Computed degree of spin polarisation near the Fermi level, Fermi velocity, density of states near the Fermi level and net spin moment per atom for a set of crystals of three elements

We calculated the degree of spin polarisation near the Fermi level, Fermi velocity, density of states near the Fermi level and net spin moment per atom of 10 crystals of three elements at the r2SCAN+rVV10 level with VASP 6.6.1. The values are listed in the table below. Structural relaxation had been carried out with PBE before the present calculations.

```
crystal     structure  degree of spin polarisation (%)  mean Fermi velocity (×10⁵ m/s)  DOS within 0.2 eV of the Fermi level (states/eV per atom)  net moment per atom (μB)
TiCrN2           P3m1                              6.3                             3.6                                                        0.6                     0.693
LiMnO2            R3m                            100.0                             1.5                                                        0.6                     1.000
FeNi2Pt          R-3m                             69.2                             3.4                                                        1.0                     1.156
MnPdSb   half-Heusler                             35.5                             8.5                                                        0.3                     1.411
MnCuSb   half-Heusler                              1.3                             6.4                                                        0.3                     1.565
Cr2BiP          P-6m2                             12.7                             4.1                                                        0.5                     1.646
MnCrSb2         P-3m1                             24.9                             5.7                                                        0.4                     1.675
FeCo2Ni          R-3m                             75.0                             2.8                                                        1.0                     1.775
FeCoNi           Imm2                             69.2                             3.1                                                        0.8                     1.776
Fe2PdPt        I4/mmm                             57.8                             4.7                                                        0.6                     1.777
```

Of the crystals listed, 3 contain nickel. Their density of states near the Fermi level averages 0.9 states/eV per atom, whereas the remaining crystals average 0.5 states/eV per atom. There is a general tendency for the Fermi velocity to decrease as the density of states near the Fermi level increases. FeNi2Pt and LiMnO2 provide a counterexample. The density of states near the Fermi level of FeNi2Pt is higher (1.0 states/eV per atom against 0.6 states/eV per atom), but the Fermi velocity of FeNi2Pt is higher (3.4 ×10⁵ m/s against 1.5 ×10⁵ m/s).